Crystals of space group R32 that contain oxygen: computed mean nearest-neighbour distance and lattice parameter c

For 6 crystals of space group R32 that contain oxygen we compute the mean nearest-neighbour distance and lattice parameter c with AM05 in Quantum ESPRESSO 7.5. The table gives the values.

| crystal | mean nearest-neighbour distance (Å) | c (Å) |
|---|---|---|
| LiMgOs2O6 | 1.945 | 12.87 |
| YAlO3 | 2.012 | 13.83 |
| YScO3 | 2.146 | 14.52 |
| KLiBi2O6 | 2.161 | 14.31 |
| YInO3 | 2.178 | 15.00 |
| YTlO3 | 2.225 | 15.37 |

The mean nearest-neighbour distance spans from 1.945 Å for LiMgOs2O6 to 2.225 Å for YTlO3. Crystals with a larger mean nearest-neighbour distance mostly have a larger lattice parameter c as well. KLiBi2O6 departs from this tendency. Its mean nearest-neighbour distance is larger than that of YScO3 (2.161 Å against 2.146 Å), but its lattice parameter c is smaller (14.31 Å against 14.52 Å).